Mean nearest-neighbour distance and minimum direct gap across crystals with the half-Heusler structure

VASP calculations with TPSS gave the mean nearest-neighbour distance and minimum direct gap of the 10 crystals with the half-Heusler structure set out in the table.

| crystal | mean nearest-neighbour distance (Å) | minimum direct gap (eV) |
|---|---|---|
| LiZnN | 2.1200 | 0.54 |
| LiZnAs | 2.5658 | 0.76 |
| LiZnSb | 2.7490 | 0.85 |
| VFeSb | 2.4878 | 1.11 |
| NbFeSb | 2.5627 | 1.28 |
| NbRuSb | 2.6721 | 1.47 |
| TaFeSb | 2.5606 | 1.57 |
| LiZnP | 2.4771 | 1.71 |
| TiPtGe | 2.5814 | 1.77 |
| TaRuSb | 2.6655 | 1.86 |

The mean nearest-neighbour distance is largest for LiZnSb (2.7490 Å) and smallest for LiZnN (2.1200 Å). As far as this table goes, knowing the minimum direct gap of a crystal tells one little about its mean nearest-neighbour distance.